Calculated surface energy relative to the bulk and H2, ionisation energy and band gap of films with (010) faces

This table gives surface energy relative to the bulk and H2, ionisation energy and band gap for 9 films with (010) faces. They were computed in VASP at the PBEsol level.

\begin{tabular}{lrrrrr}
\hline
crystal & crystal structure & film & surface energy against bulk and H2 (J/m²) & ionisation energy (eV) & band gap (eV) \\
\hline
Si4GeSn(010) & Imm2 & 18.0 Å, H-capped & 0.190 & 4.113 & 0.295 \\
Ge5Sn(010) & Imm2 & 12.4 Å, H-capped & 0.350 & 4.173 & 0.220 \\
Si2Ge3Sn(010) & Imm2 & 6.1 Å, H-capped & 0.247 & 4.239 & 0.905 \\
Si5Sn(010) & Imm2 & 11.9 Å, H-capped & 0.186 & 4.278 & 0.507 \\
Si2Sn(010) & Imm2 & 18.4 Å, H-capped & 0.323 & 4.380 & 0.406 \\
Si5Ge(010) & Imm2 & 11.6 Å, H-capped & 0.182 & 4.549 & 0.834 \\
SiSn(010) & Cm & 8.4 Å, H-capped & 0.230 & 4.551 & 0.921 \\
Si3Ge(010) & Pmc2\_1 & 6.7 Å, H-capped & 0.227 & 4.562 & 0.971 \\
SiGe(010) & Cm & 3.9 Å, H-capped & 0.235 & 4.977 & 1.952 \\
\hline
\end{tabular}

Sorting the crystals by surface energy relative to the bulk and H2 reveals no clear pattern in the band gap. The highest surface energy relative to the bulk and H2 in the table belongs to Ge5Sn(010), at 0.350 J/m², and the lowest to Si5Ge(010), at 0.182 J/m².